In VASP 6.6.1, with PBEsol, the extinction coefficient at 193 nm and effective electron mass were calculated for 12 crystals of three elements, and the table reports the results.

\begin{tabular}{lrrr}
\hline
crystal & structure & extinction coefficient at 193 nm & electron mass (mₑ) \\
\hline
Cu2SiSe3 & Cc & 2.12 & 0.064 \\
Al2AsN & Cm & 2.21 & 0.195 \\
GaIn3S6 & P1 & 1.99 & 0.196 \\
Sc3Ga5N8 & I-4m2 & 2.09 & 0.256 \\
Al6AsN5 & P31m & 1.71 & 0.262 \\
Si3Sn3N8 & Pm & 0.96 & 0.292 \\
ZnSiN2 & Pna2\_1 & 1.30 & 0.334 \\
Sc3GaN4 & P-43m & 1.98 & 0.360 \\
VTlF8 & Amm2 & 0.70 & 0.497 \\
Be4SO3 & Imma & 0.31 & 0.545 \\
Be8S7O & Imm2 & 1.70 & 0.620 \\
VAgO3 & R-3 & 1.37 & 2.340 \\
\hline
\end{tabular}

The extinction coefficient at 193 nm and the effective electron mass tend to move in opposite directions: crystals with a higher extinction coefficient at 193 nm mostly show a smaller effective electron mass. An exception is Be8S7O against Si3Sn3N8: Be8S7O has the higher extinction coefficient at 193 nm of the two (1.70 against 0.96), yet its effective electron mass of 0.620 mₑ is larger than that of Si3Sn3N8 (0.292 mₑ). At 2.21, the extinction coefficient at 193 nm of Al2AsN is the highest in the set. That of Be4SO3, 0.31, is the lowest.